**Results for sheets that contain tellurium: work function and energy above the bulk**

Below you will find work function and energy above the bulk of 13 sheets that contain tellurium. The numbers come from rev-vdW-DF2 calculations run in Quantum ESPRESSO.

| crystal | form | work function (eV) | energy above the bulk (J/m²) |
|---|---|---|---|
| ZrHfTe2Se2 | 2 layers | 5.13 | 0.34 |
| ZrHfTe2S2 | 3 layers | 5.25 | 0.34 |
| Ga2TeSe2 | single layer | 5.44 | 0.31 |
| AlCuSb4Te8 | 2 layers | 4.56 | 0.40 |
| TiTe2 | 3 layers | 5.07 | 0.44 |
| HfTaTe4 | 3 layers | 4.74 | 0.36 |
| NiSb2Te4 | 2 layers | 4.39 | 0.44 |
| TiPbTe3 | single layer | 5.13 | 0.36 |
| HgPbTe2 | 2 layers | 5.36 | 0.29 |
| ZrTiTe4 | single layer | 5.04 | 0.41 |
| Ni2SbTe2 | 3 layers | 4.89 | 0.56 |
| HfTe2 | 3 layers | 4.93 | 0.37 |
| PtTe | 2 layers | 4.81 | 0.64 |

Sorting by energy above the bulk mostly sorts by work function in reverse: crystals with a higher energy above the bulk generally show a smaller work function. Compare TiTe2 with HfTaTe4: TiTe2 has the higher energy above the bulk, 0.44 J/m² against 0.36 J/m², and still its work function is larger, 5.07 eV against 4.74 eV. The energy above the bulk is highest for PtTe, at 0.64 J/m², and lowest for HgPbTe2, at 0.29 J/m².